For 9 crystals that contain nitrogen, we calculated volume per atom, density and minimum direct gap with LDA in SIESTA 5.4.2. The results are in the table.

```
crystal    structure  volume per atom (Å³)  density (g/cm³)  minimum direct gap (eV)
Mg3BN3        P4/mmm                10.511            2.838                      0.4
AlB2N3            Cc                 8.692            2.885                      3.3
AlGa4P4N         R3m                17.928            4.110                      0.2
ScAl2InN4       P2/m                 9.907            5.652                      1.8
ScGa3N4        P-6m2                11.379            5.657                      1.2
InAlN2         P-6m2                12.448            5.663                      1.6
ScGaN2         P-3m1                10.097            5.867                      0.9
Al2InN3         Immm                 9.685            6.024                      2.4
GaN        NiAs type                 9.548            7.281                      1.9
```

In volume per atom, AlB2N3 sits at the bottom with 8.692 Å³. AlGa4P4N sits at the top with 17.928 Å³. A larger volume per atom tends to go with a smaller minimum direct gap. Not all crystals follow this. InAlN2 has a larger volume per atom than Mg3BN3, 12.448 Å³ against 10.511 Å³. Its minimum direct gap, 1.6 eV, is still larger than the 0.4 eV of Mg3BN3.